Band gap, volume per atom and density: values for crystals that contain oxygen

The table below gives the band gap, volume per atom and density of 8 crystals that contain oxygen, all calculated with LDA in the unnamed code.

```
crystal     structure  band gap (eV)  volume per atom (Å³)  density (g/cm³)
NbO2           rutile            0.0                  11.4            6.052
LiMn2O4        spinel            0.0                   9.0            4.787
Li2BiAsO6        P4/m            0.0                  10.7            6.116
Sr3ZnFe2O6     P4/mmm            0.0                  12.5            5.952
WMoO6          P42_12            0.5                  12.9            6.040
SnO2         P4_2/nmc            1.1                  11.1            7.540
Y2Hf2O7         Fd-3m            3.0                  12.5            7.832
LaYO3            C2/m            3.7                  14.1            6.491
```

As a rule, though not without exceptions, the crystals whose density is higher also have the larger band gap. One exception is Li2BiAsO6: its density of 6.116 g/cm³ is higher than the 6.040 g/cm³ of WMoO6, but its band gap, 0.0 eV, is smaller than that of WMoO6, 0.5 eV.